Calculated minimum direct gaps are given for 21 crystals of space group P3m1. The calculations were done with PBE in GPAW. The crystal structures were relaxed beforehand with PBEsol. This is a different method. The mean atomic mass is not a result of the calculations. It follows from the formula.

| crystal | minimum direct gap (eV) | mean atomic mass (u) |
|---|---|---|
| HgPb2Te2Se | 0.7 | 158 |
| Cd2TeSe | 0.3 | 108 |
| AlGa3Sb4 | 0.2 | 90 |
| YAuSO | 1.1 | 83 |
| Be3HgTe2S2 | 0.7 | 68 |
| Al3Sb2As | 0.4 | 67 |
| GaInP2 | 0.7 | 62 |
| Zn3SeS2 | 1.6 | 57 |
| Cu4BrCl3 | 0.4 | 55 |
| Zn3Be3Se5S | 2.1 | 54 |
| AlIn2N3 | 0.2 | 50 |
| Al2BAs3 | 0.4 | 48 |
| SrAlGeH | 1.3 | 47 |
| AlGa3In2N6 | 0.6 | 46 |
| ScCuS2 | 1.5 | 43 |
| Mg3Zn2CdS6 | 2.0 | 42 |
| CsRbTiF6 | 5.1 | 42 |
| Si4SnC5 | 2.2 | 29 |
| GaAl3N4 | 3.4 | 26 |
| TiSi2C3 | 1.2 | 23 |
| MgBeO2 | 4.6 | 16 |

On the whole, the minimum direct gap is smaller in crystals whose mean atomic mass is higher. The trend is not without exceptions. Against this tendency, the minimum direct gap of HgPb2Te2Se (0.7 eV) is larger than that of AlIn2N3 (0.2 eV), although HgPb2Te2Se has a higher mean atomic mass (158 u against 50 u). Whether each of these crystals can actually be made is not shown by such calculations. Some are known only on paper.